Below are 9 crystals that contain barium with their minimum optical phonon frequency, volume per atom and maximum zone-centre phonon frequency without LO shift. We computed them with PBEsol, using VASP.

| crystal | min. optical phonon at Γ (cm⁻¹) | volume per atom (Å³) | max. phonon at Γ, no LO shift (cm⁻¹) |
|---|---|---|---|
| BaNi2AsP (I4mm) | 72.84 | 18.65 | 342 |
| BaNa3LuSe4 (P-43m) | 44.05 | 32.57 | 223 |
| BaSrScSbO6 (R3) | −27.18 | 13.40 | 764 |
| BaPbPI (Pmm2) | −35.11 | 45.53 | 257 |
| BaCaMg4As4 (P2/m) | 84.65 | 24.79 | 304 |
| Ba2SbPO6 (Fm-3m) | −67.72 | 13.10 | 681 |
| BaBeTe2 (R-3m) | −131.78 | 29.28 | 243 |
| Ba2TaSbO6 (R-3) | −29.97 | 15.22 | 754 |
| BaHf2PbO6 (P4/mmm) | −76.52 | 14.10 | 762 |

Crystals with a higher maximum zone-centre phonon frequency without LO shift mostly have a smaller volume per atom. BaHf2PbO6 is an exception. Its maximum zone-centre phonon frequency without LO shift is higher than that of Ba2SbPO6 (762 cm⁻¹ against 681 cm⁻¹), but its volume per atom is larger (14.10 Å³ against 13.10 Å³). The mean volume per atom is 13.96 Å³ for the 4 crystals that contain oxygen and 30.16 Å³ for the rest. The volume per atom is largest for BaPbPI, with 45.53 Å³, and smallest for Ba2SbPO6, with 13.10 Å³.

Negative values in this table mark imaginary phonon frequencies. Where one appears, the structure is not stable in this form.